**Heat capacity at 300 K, minimum optical phonon frequency and linear thermal expansion coefficient at 300 K in crystals of space group P4_2/mnm, calculated values**

The table lists 8 crystals of space group P4_2/mnm. For each crystal it gives the heat capacity at 300 K, minimum optical phonon frequency and linear thermal expansion coefficient at 300 K. All values were calculated with PET-OMAD-S in UPET.

```
crystal  isobaric heat capacity at 300 K (J/(K·mol of atoms))  min. optical phonon at Γ (cm⁻¹)  linear thermal expansion at 300 K (×10⁻⁶/K)
GaP                                                        22                             30.9                                            7
MgO                                                        18                             98.1                                            5
BeO                                                        13                            163.2                                            4
GaN                                                        18                             77.1                                            4
InP                                                        23                             22.2                                            4
AlAs                                                       22                             30.6                                            3
AlN                                                        16                            137.5                                            3
CdO                                                        21                             29.6                                            0
```

BeO has the highest minimum optical phonon frequency in the table, at 163.2 cm⁻¹. InP has the lowest, at 22.2 cm⁻¹. Crystals with a higher minimum optical phonon frequency mostly have a lower heat capacity at 300 K. This is a tendency, not a strict rule. An exception: GaP has a minimum optical phonon frequency of 30.9 cm⁻¹, above the 29.6 cm⁻¹ of CdO. Its heat capacity at 300 K, 22 J/(K·mol of atoms), is higher than the 21 J/(K·mol of atoms) of CdO.